The calculations covered 12 nitrogen interstitials in crystals that contain copper. They were done in VASP with PBEsol. The table records the density of states near the Fermi level and maximum shift of a host atom for each.

```json
[
  {"crystal": "CuO", "crystal structure": "P4_2/mmc", "defect": "N interstitial, cell of 33 atoms", "DOS within 0.4 eV of the Fermi level (states/eV per atom)": 0.510, "max. shift of a host atom (Å)": 1.02},
  {"crystal": "KCu4Se3", "crystal structure": "P4/mmm", "defect": "N interstitial, cell of 33 atoms", "DOS within 0.4 eV of the Fermi level (states/eV per atom)": 0.387, "max. shift of a host atom (Å)": 0.86},
  {"crystal": "Li3Cu2O4", "crystal structure": "C2/m", "defect": "N interstitial, cell of 28 atoms", "DOS within 0.4 eV of the Fermi level (states/eV per atom)": 0.215, "max. shift of a host atom (Å)": 0.78},
  {"crystal": "AlNiCu", "crystal structure": "I4mm", "defect": "N interstitial, cell of 28 atoms", "DOS within 0.4 eV of the Fermi level (states/eV per atom)": 0.390, "max. shift of a host atom (Å)": 0.46},
  {"crystal": "MgCu4Sn", "crystal structure": "F-43m", "defect": "N interstitial, cell of 25 atoms", "DOS within 0.4 eV of the Fermi level (states/eV per atom)": 0.237, "max. shift of a host atom (Å)": 0.40},
  {"crystal": "ZrCu5", "crystal structure": "F-43m", "defect": "N interstitial, cell of 25 atoms", "DOS within 0.4 eV of the Fermi level (states/eV per atom)": 0.411, "max. shift of a host atom (Å)": 0.40},
  {"crystal": "YTaCu2Si4", "crystal structure": "P4mm", "defect": "N interstitial, cell of 33 atoms", "DOS within 0.4 eV of the Fermi level (states/eV per atom)": 0.303, "max. shift of a host atom (Å)": 0.38},
  {"crystal": "Al3CuPt", "crystal structure": "P3m1", "defect": "N interstitial, cell of 31 atoms", "DOS within 0.4 eV of the Fermi level (states/eV per atom)": 0.207, "max. shift of a host atom (Å)": 0.33},
  {"crystal": "SrCu2As2", "crystal structure": "I4/mmm", "defect": "N interstitial, cell of 26 atoms", "DOS within 0.4 eV of the Fermi level (states/eV per atom)": 0.346, "max. shift of a host atom (Å)": 0.32},
  {"crystal": "Cu", "crystal structure": "hcp", "defect": "N interstitial, cell of 37 atoms", "DOS within 0.4 eV of the Fermi level (states/eV per atom)": 0.282, "max. shift of a host atom (Å)": 0.12},
  {"crystal": "Al2Cu", "crystal structure": "P-3m1", "defect": "N interstitial, cell of 28 atoms", "DOS within 0.4 eV of the Fermi level (states/eV per atom)": 0.288, "max. shift of a host atom (Å)": 0.10},
  {"crystal": "Ti2AlCu", "crystal structure": "P4/mmm", "defect": "N interstitial, cell of 33 atoms", "DOS within 0.4 eV of the Fermi level (states/eV per atom)": 0.894, "max. shift of a host atom (Å)": 0.10}
]
```

Of all the crystals, the N interstitial in Ti2AlCu reached the highest density of states near the Fermi level: 0.894 states/eV per atom. The N interstitial in Al3CuPt had the lowest density of states near the Fermi level: 0.207 states/eV per atom. Maximum shift of a host atom and density of states near the Fermi level showed no clear relation in this table.